Here we look at 9 crystals that contain phosphorus. Their elastic constant C33, mean nearest-neighbour distance, maximum zone-centre phonon frequency without LO shift and Young's modulus were calculated in the unnamed plane-wave code with PBEsol, and the table below shows the results.

| crystal | structure | C33 (GPa) | mean nearest-neighbour distance (Å) | max. phonon at Γ, no LO shift (cm⁻¹) | Young's modulus (GPa) |
|---|---|---|---|---|---|
| Mn2P | I4/mcm | 301.9 | 2.263 | 512 | 271.50 |
| Al4PN3 | P3m1 | 275.7 | 1.948 | 744 | 187.01 |
| Sc2BiP | P6_3/mmc | 127.9 | 2.702 | 337 | 64.56 |
| Ga5Sb3P2 | R3m | 127.4 | 2.470 | 349 | 90.95 |
| CaLiP | P-62m | 127.4 | 2.735 | 399 | 102.47 |
| Al5As2P3 | I-4m2 | 118.6 | 2.398 | 451 | 109.89 |
| In4SbP3 | R3m | 108.8 | 2.574 | 314 | 63.68 |
| In5Sb2P3 | I-4m2 | 77.1 | 2.621 | 299 | 66.40 |
| NaZnP | P6_3mc | 55.8 | 2.490 | 335 | 47.14 |

The Young's modulus ranges from 47.14 GPa for NaZnP up to 271.50 GPa for Mn2P. As a rule, though not without exceptions, the crystals whose Young's modulus is higher are also those whose maximum zone-centre phonon frequency without LO shift is higher. Not every pair follows the trend. Compare In5Sb2P3 and NaZnP: the Young's modulus is 66.40 GPa for In5Sb2P3 and 47.14 GPa for NaZnP, while the maximum zone-centre phonon frequency without LO shift is 299 cm⁻¹ and 335 cm⁻¹, so here the maximum zone-centre phonon frequency without LO shift is lower for the crystal whose Young's modulus is higher.